Using UPET with PET-OMAD-S, the density and volume per atom were calculated for 7 crystals of space group P-31m, and the table below gives the values. Unlike the other columns, the mean atomic mass is not calculated but follows directly from the formula.

| crystal | density (g/cm³) | volume per atom (Å³) | mean atomic mass (u) |
|---|---|---|---|
| V2N | 6.32 | 10.151 | 39 |
| HgAs2O6 | 7.04 | 11.696 | 50 |
| Nb2N | 8.37 | 13.213 | 67 |
| Mo2C | 9.24 | 12.213 | 68 |
| Ti10CuSn6 | 6.83 | 17.946 | 74 |
| MgSn2Br6 | 4.47 | 30.625 | 82 |
| Ta2N | 15.89 | 13.097 | 125 |

With 30.625 Å³, MgSn2Br6 shows the largest volume per atom of the set, whereas V2N, at 10.151 Å³, shows the smallest volume per atom. Where the volume per atom is larger, the mean atomic mass is mostly higher too. Compared with Ta2N, Ti10CuSn6 has the larger volume per atom (17.946 Å³ against 13.097 Å³). Even so, its mean atomic mass is lower: 74 u against 125 u.